For 10 crystals of the CdI2 type, lattice parameter c and minimum optical phonon frequency were calculated with PET-OMAD-S, using UPET. The results are collected below.

| crystal | c (Å) | min. optical phonon at Γ (cm⁻¹) |
|---|---|---|
| Ag2Au | 7.043 | 59.0 |
| AuPd2 | 6.829 | 72.8 |
| Cu2Au | 6.269 | 73.8 |
| LiCu2 | 6.345 | 86.0 |
| ZrTe2 | 6.598 | 102.2 |
| PtTe2 | 5.180 | 105.3 |
| Ta2Mo | 2.850 | 124.7 |
| Nb2Mo | 2.830 | 148.6 |
| CaGe2 | 4.868 | 155.2 |
| V2B | 4.502 | 254.9 |

For most crystals, the higher the minimum optical phonon frequency, the smaller the lattice parameter c. ZrTe2 and Cu2Au go against this. ZrTe2 has the higher minimum optical phonon frequency (102.2 cm⁻¹ against 73.8 cm⁻¹), yet its lattice parameter c, 6.598 Å, is larger than that of Cu2Au, 6.269 Å. Averaged over the 3 crystals that contain gold, the minimum optical phonon frequency is 68.5 cm⁻¹. For the remaining crystals it is 139.6 cm⁻¹. The highest minimum optical phonon frequency belongs to V2B with 254.9 cm⁻¹, the lowest minimum optical phonon frequency to Ag2Au with 59.0 cm⁻¹.